This table holds calculated minimum direct gap and effective electron mass for 6 crystals that contain zirconium, obtained with PBEsol in VASP. Structural relaxation had been done separately, with r2SCAN. The mean atomic mass followed directly from the chemical formula.

| crystal | structure | minimum direct gap (eV) | electron mass (mₑ) | mean atomic mass (u) |
|---|---|---|---|---|
| ZrSnO3 | P4mm | 2.07 | 0.347 | 51.59 |
| ZrSiC2 | P6_3mc | 0.86 | 0.474 | 35.83 |
| BaSrZr2O6 | Pmm2 | 3.45 | 0.502 | 50.34 |
| CaZrO3 | P4mm | 3.74 | 0.645 | 35.86 |
| Zr3HfO8 | I4/mmm | 3.34 | 0.804 | 48.35 |
| ZrHf2TiO8 | R3m | 2.02 | 2.319 | 52.01 |

CaZrO3 had the largest minimum direct gap, 3.74 eV, and ZrSiC2 the smallest, 0.86 eV. We saw no clear link between the minimum direct gap and the effective electron mass of these crystals.